Calculated band gap and electron affinity of films that contain lithium

Listed here are 6 films that contain lithium together with their band gap and electron affinity, each value having been calculated at the LDA level in GPAW. The underlying structures are those obtained from an earlier relaxation with r2SCAN.

| crystal | crystal structure | film | band gap (eV) | electron affinity (eV) |
|---|---|---|---|---|
| Li2InSbSe4(100) | I-4m2 | 8.4 Å | 0.2 | 4.666 |
| LiGaO2(100) | Pna2_1 | 8.1 Å | 1.9 | 4.055 |
| Li3AlGa2Se3S3(010) | Cm | 11.0 Å | 2.0 | 3.930 |
| LiC(100) | Immm | 7.3 Å | 3.3 | 2.894 |
| Li2SO4(001) | P2_1/c | 7.9 Å | 5.8 | 1.431 |
| LiBO2(010) | P2_1/c | 10.9 Å | 5.3 | 1.421 |

As a rule, those crystals whose band gap is larger have an electron affinity that is smaller. An exception is Li2SO4(001) compared with LiBO2(010). Its band gap is larger: 5.8 eV versus 5.3 eV. Its electron affinity is larger: 1.431 eV versus 1.421 eV. For the 3 crystals that contain oxygen, the band gap averages 4.3 eV. The other crystals have a mean value of 1.8 eV.